Lattice parameters a across crystals of space group Ccce

Below are calculated values of the lattice parameters a for 10 crystals of space group Ccce. The method throughout was PBE, run in VASP. Unlike the other columns, the mean atomic mass is not a computed quantity but follows from the formula.

| crystal | mean atomic mass (u) | a (Å) |
|---|---|---|
| YCr4B4 | 37.8 | 7.23 |
| AuBi4 | 206.6 | 6.71 |
| AuSn4 | 134.4 | 6.68 |
| InSn4 | 117.9 | 6.63 |
| PdSn4 | 116.3 | 6.54 |
| In4Ag | 113.4 | 6.45 |
| AuSb4 | 136.8 | 6.43 |
| IrSn4 | 133.4 | 6.43 |
| NiSn4 | 106.7 | 6.36 |
| Cd4Au | 129.3 | 5.94 |

- Lattice parameter a runs from 5.94 Å for Cd4Au up to 7.23 Å for YCr4B4.
- As far as this table goes, knowing the lattice parameter a of a crystal tells one little about its mean atomic mass.
- Lattice parameter a hardly separates AuBi4 from AuSn4 (6.71 Å and 6.68 Å), whereas mean atomic mass does so clearly (206.6 u and 134.4 u).